**Calculated mean nearest-neighbour distance, effective hole mass and effective electron mass of crystals of three elements**

Below are 6 crystals of three elements with their mean nearest-neighbour distance, effective hole mass and effective electron mass. All values are calculated, with r2SCAN+SOC in the unnamed plane-wave code.

| crystal | structure | mean nearest-neighbour distance (Å) | hole mass (mₑ) | electron mass (mₑ) |
|---|---|---|---|---|
| ZnHgSe2 | Cm | 2.510 | 0.105 | 0.045 |
| TlAgTe | Pnma | 2.991 | 0.562 | 0.262 |
| LiGaS2 | I-42d | 2.319 | 0.622 | 0.373 |
| TlAgS | Pnma | 2.711 | 0.929 | 0.343 |
| SrWS4 | I4_1/a | 2.345 | 1.482 | 0.942 |
| MoSnO5 | Pmc2_1 | 1.834 | 4.326 | 1.503 |

As a rule, the effective electron mass falls as the mean nearest-neighbour distance rises in this table, though not in every case. The tendency does not hold for TlAgTe and ZnHgSe2. The mean nearest-neighbour distance of TlAgTe is larger (2.991 Å against 2.510 Å), but its effective electron mass (0.262 mₑ) is larger than that of ZnHgSe2 (0.045 mₑ).